# Volume per atom and transverse speed of sound of crystals of two elements

Below are calculated values of the volume per atom and transverse speed of sound for 16 crystals of two elements, obtained with WC in Quantum ESPRESSO 7.5.

| crystal | structure | volume per atom (Å³) | transverse speed of sound (km/s) |
|---|---|---|---|
| KCl | rock salt | 30.76 | 2.185 |
| YSb | rock salt | 28.66 | 2.501 |
| TiPt3 | Cu3Au type | 14.90 | 2.626 |
| TaC | rock salt | 11.01 | 3.919 |
| IrSi2 | fluorite | 15.35 | 1.639 |
| VC | rock salt | 8.77 | 6.162 |
| GeSe | rock salt | 21.59 | 2.915 |
| ZrZn3 | Cu3Au type | 16.01 | 2.639 |
| ZnIn2 | fluorite | 22.99 | 1.372 |
| ScS | rock salt | 17.13 | 4.003 |
| HgSe | zinc blende | 29.05 | 1.317 |
| Al2Co | antifluorite | 14.68 | 3.517 |
| CsCl | rock salt | 41.32 | 1.387 |
| CoSi2 | fluorite | 12.56 | 3.764 |
| InAs | rock salt | 22.66 | 2.055 |
| YN | rock salt | 14.37 | 4.625 |

On the whole, crystals with a higher transverse speed of sound tend to have a smaller volume per atom, although the trend is not without exceptions. KCl and ZnIn2 run against this tendency. Although the transverse speed of sound of KCl is higher, 2.185 km/s as against 1.372 km/s, its volume per atom (30.76 Å³) is larger than that of ZnIn2 (22.99 Å³). Although the transverse speed of sound is almost identical for ZnIn2 (1.372 km/s) and CsCl (1.387 km/s), the volume per atom is 22.99 Å³ for the former and 41.32 Å³ for the latter.